Crystals that contain hafnium and their effective electron mass, effective hole mass, density and mean nearest-neighbour distance

Below are the effective electron mass, effective hole mass, density and mean nearest-neighbour distance of 7 crystals that contain hafnium. All values were calculated with r2SCAN using the unnamed code.

| crystal | electron mass (mₑ) | hole mass (mₑ) | density (g/cm³) | mean nearest-neighbour distance (Å) |
|---|---|---|---|---|
| HfSiGeSnO8 (Cmm2) | 0.360 | 1.6 | 6.998 | 1.8614 |
| HfSi5N8 (R-3m) | 0.471 | 0.6 | 5.578 | 1.8403 |
| Zr2Hf4Ni3Pt3Ge6 (Pmm2) | 0.628 | 0.5 | 10.733 | 2.5840 |
| CsLaHf2O6 (Amm2) | 0.655 | 1.4 | 8.377 | 2.2129 |
| Hf3TiSe8 (P1) | 1.004 | 0.3 | 7.382 | 2.6247 |
| HfTiO4 (P-3m1) | 1.206 | 1.5 | 2.983 | 1.8550 |
| HfTi3O8 (P-42m) | 2.231 | 1.6 | 6.162 | 1.9009 |

The density ranges from 2.983 g/cm³ for HfTiO4 up to 10.733 g/cm³ for Zr2Hf4Ni3Pt3Ge6. Where the density is higher, the mean nearest-neighbour distance is usually larger too.

A case that breaks the pattern is HfSiGeSnO8 next to HfTi3O8. Its density is higher, 6.998 g/cm³ compared with 6.162 g/cm³, and still its mean nearest-neighbour distance is smaller, 1.8614 Å compared with 1.9009 Å. The 3 crystals that contain titanium have a mean density of 5.509 g/cm³, compared with 7.921 g/cm³ for the rest. Keep in mind that these results say nothing about whether every crystal here can actually be made. Some exist only on paper.